This table gives calculated density of states near the Fermi level and mean nearest-neighbour distance for 9 crystals of two elements. The calculations used r2SCAN and were run in VASP 6.6.1. No calculation was needed for the mean atomic mass. It is fixed by each formula.

```json
[
  {"crystal": "PdH", "structure": "rock salt", "DOS within 0.2 eV of the Fermi level (states/eV per atom)": 0.23, "mean atomic mass (u)": 53.7, "mean nearest-neighbour distance (Å)": 2.05},
  {"crystal": "InCu2", "structure": "C2/m", "DOS within 0.2 eV of the Fermi level (states/eV per atom)": 0.23, "mean atomic mass (u)": 80.6, "mean nearest-neighbour distance (Å)": 2.57},
  {"crystal": "NiCu", "structure": "R-3m", "DOS within 0.2 eV of the Fermi level (states/eV per atom)": 0.81, "mean atomic mass (u)": 61.1, "mean nearest-neighbour distance (Å)": 2.48},
  {"crystal": "Ag2Pb3", "structure": "P-3m1", "DOS within 0.2 eV of the Fermi level (states/eV per atom)": 0.44, "mean atomic mass (u)": 167.5, "mean nearest-neighbour distance (Å)": 2.99},
  {"crystal": "FeNi", "structure": "WC type", "DOS within 0.2 eV of the Fermi level (states/eV per atom)": 0.74, "mean atomic mass (u)": 57.3, "mean nearest-neighbour distance (Å)": 2.49},
  {"crystal": "CuPt", "structure": "P3m1", "DOS within 0.2 eV of the Fermi level (states/eV per atom)": 0.49, "mean atomic mass (u)": 129.3, "mean nearest-neighbour distance (Å)": 2.59},
  {"crystal": "NiAs2", "structure": "fluorite", "DOS within 0.2 eV of the Fermi level (states/eV per atom)": 0.28, "mean atomic mass (u)": 69.5, "mean nearest-neighbour distance (Å)": 2.52},
  {"crystal": "Li2F", "structure": "CdI2 type", "DOS within 0.2 eV of the Fermi level (states/eV per atom)": 0.12, "mean atomic mass (u)": 11.0, "mean nearest-neighbour distance (Å)": 2.00},
  {"crystal": "NbS", "structure": "zinc blende", "DOS within 0.2 eV of the Fermi level (states/eV per atom)": 1.19, "mean atomic mass (u)": 62.5, "mean nearest-neighbour distance (Å)": 2.37}
]
```

The mean nearest-neighbour distance is largest for Ag2Pb3 (2.99 Å) and smallest for Li2F (2.00 Å). Crystals with a larger mean nearest-neighbour distance tend to have a higher mean atomic mass as well. FeNi and NbS go against this. FeNi has the larger mean nearest-neighbour distance (2.49 Å against 2.37 Å), yet its mean atomic mass is lower (57.3 u against 62.5 u).